**Table of films with (110) faces with their computed density of states near the Fermi level and mean nearest-neighbour distance**

For 7 films with (110) faces we calculated the density of states near the Fermi level and mean nearest-neighbour distance with r2SCAN in VASP 6.6.1, and the table collects the results.

| crystal | crystal structure | film | DOS within 0.2 eV of the Fermi level (states/eV per atom) | mean nearest-neighbour distance (Å) |
|---|---|---|---|---|
| LiIn(110) | CsCl type | 18.9 Å | 0.31 | 2.9620 |
| NaBi(110) | P4/mmm | 9.6 Å | 0.35 | 3.2612 |
| ZnNi(110) | P4/mmm | 5.7 Å | 0.49 | 2.4404 |
| LiBi(110) | P4/mmm | 7.1 Å | 0.51 | 3.1605 |
| NbAlRu2(110) | Heusler | 8.7 Å | 0.51 | 2.5903 |
| SrCd(110) | CsCl type | 14.0 Å | 0.70 | 3.4257 |
| TaW(110) | Cmme | 6.6 Å | 1.11 | 2.6563 |

The density of states near the Fermi level is highest for TaW(110) (1.11 states/eV per atom) and lowest for LiIn(110) (0.31 states/eV per atom). In this table there is no clear connection between the density of states near the Fermi level and the mean nearest-neighbour distance.